# Computed density of states near the Fermi level, volume per atom and formation energy for crystals that contain tungsten

For 13 crystals that contain tungsten, I calculated the density of states near the Fermi level, volume per atom and formation energy with r2SCAN as implemented in VASP. The results are collected in the following table. Unlike the other columns, the mean atomic mass was not calculated but obtained from the formula.

```
crystal            DOS within 0.2 eV of the Fermi level (states/eV per atom)  volume per atom (Å³)  mean atomic mass (u)  formation energy (eV/atom)
Ta2W2Mo (Cm)                                                             0.5                16.602                 165.1                      -0.090
TiW7 (Cmmm)                                                              0.5                15.979                 166.8                      -0.017
WMo (CsCl type)                                                          0.5                15.700                 139.9                      -0.003
Ti2PtW (P4/mmm)                                                          0.6                15.483                 118.7                      -0.562
Al5AgWMo (P4/mmm)                                                        0.1                15.308                  65.3                      -0.095
WP2 (I4/mcm)                                                             0.5                14.577                  81.9                      -0.091
TaVWP3 (Cm)                                                              0.4                14.574                  84.8                      -0.763
ZrTiWSi6 (P2)                                                            0.2                14.558                  54.6                      -0.418
TaW2C (R-3m)                                                             0.5                14.084                 140.2                       0.011
WMoSi3Ge (Amm2)                                                          0.1                13.791                  72.8                      -0.266
AlFe2W (Heusler)                                                         0.7                12.326                  80.6                      -0.031
Zr3WN4 (P-6m2)                                                           0.3                11.524                  64.2                      -1.427
WMo3N4 (P-3m1)                                                           0.3                10.059                  66.0                      -0.452
```

There is a general tendency for the volume per atom to be larger when the mean atomic mass is higher. This does not hold for TaW2C and Al5AgWMo. Although the mean atomic mass of TaW2C is higher (140.2 u compared with 65.3 u), its volume per atom of 14.084 Å³ is smaller than the 15.308 Å³ of Al5AgWMo. Ta2W2Mo has the largest volume per atom in the table, at 16.602 Å³, while the smallest volume per atom, 10.059 Å³, belongs to WMo3N4. Al5AgWMo and Zr3WN4 have nearly the same mean atomic mass (65.3 u and 64.2 u), but clearly different volumes per atom (15.308 Å³ and 11.524 Å³).